For 9 crystals that contain molybdenum, the mean nearest-neighbour distance, formation energy and density were obtained from LDA calculations carried out in SIESTA 5.4.2, and the results are compiled below. The values of the mean atomic mass are derived from the composition alone and are not results of the calculations.

<table>
<tr><th>crystal</th><th>structure</th><th>mean nearest-neighbour distance (Å)</th><th>mean atomic mass (u)</th><th>formation energy (eV/atom)</th><th>density (g/cm³)</th></tr>
<tr><td>MoTeSe</td><td>Pnma</td><td>2.6247</td><td>100.84</td><td>-0.3763</td><td>7.6</td></tr>
<tr><td>TiMoTe4</td><td>P2_1/m</td><td>2.7204</td><td>109.04</td><td>-0.4803</td><td>7.3</td></tr>
<tr><td>Mo2AlC</td><td>P-6m2</td><td>2.2974</td><td>57.72</td><td>-0.1293</td><td>7.5</td></tr>
<tr><td>YMoSe3</td><td>P3m1</td><td>2.5405</td><td>84.35</td><td>-0.7571</td><td>5.5</td></tr>
<tr><td>WMoSn2S8</td><td>Pmm2</td><td>2.4160</td><td>64.47</td><td>-0.5727</td><td>5.6</td></tr>
<tr><td>AlMo</td><td>WC type</td><td>2.7265</td><td>61.47</td><td>-0.0699</td><td>6.8</td></tr>
<tr><td>Re2MoO9</td><td>I4/mmm</td><td>1.8561</td><td>51.03</td><td>-2.2194</td><td>6.5</td></tr>
<tr><td>WMoSi2Ge2</td><td>Amm2</td><td>2.6143</td><td>80.20</td><td>-0.2744</td><td>9.5</td></tr>
<tr><td>Ru3Mo3SiGe2</td><td>P-6</td><td>2.4495</td><td>84.93</td><td>-0.1173</td><td>9.9</td></tr>
</table>

With 9.9 g/cm³, the density of Ru3Mo3SiGe2 is the highest in the set. The lowest density, 5.5 g/cm³, is calculated for YMoSe3. A broad positive correlation between formation energy and density is observed, with a higher formation energy mostly going together with a higher density. This tendency is not followed by AlMo and MoTeSe. Although the formation energy of AlMo is higher (-0.0699 eV/atom against -0.3763 eV/atom), its density of 6.8 g/cm³ is lower than the 7.6 g/cm³ of MoTeSe.